**Computed effective electron mass and electron affinity of selected single layers**

For 8 single layers, the effective electron mass and electron affinity were calculated with SCAN using VASP. The results are given in the table.

| crystal | electron mass (mₑ) | electron affinity (eV) |
|---|---|---|
| BiSbTe2Se | 0.103 | 4.463 |
| Sb2Te3 | 0.103 | 4.240 |
| Bi2Sb2Te4SeS | 0.105 | 4.432 |
| BiSbTe2S | 0.106 | 4.383 |
| BiSbS3 | 0.161 | 5.976 |
| GaN | 0.244 | 2.950 |
| AlN | 0.532 | 2.143 |
| BN | 0.934 | 0.831 |

The electron affinity tends to decrease as the effective electron mass increases: crystals whose effective electron mass is larger mostly have a smaller electron affinity. Compared with Sb2Te3, BiSbS3 has a larger effective electron mass (0.161 mₑ against 0.103 mₑ) and nevertheless a larger electron affinity (5.976 eV against 4.240 eV). The 5 crystals that contain antimony have a mean electron affinity of 4.699 eV, compared with 1.975 eV for the others.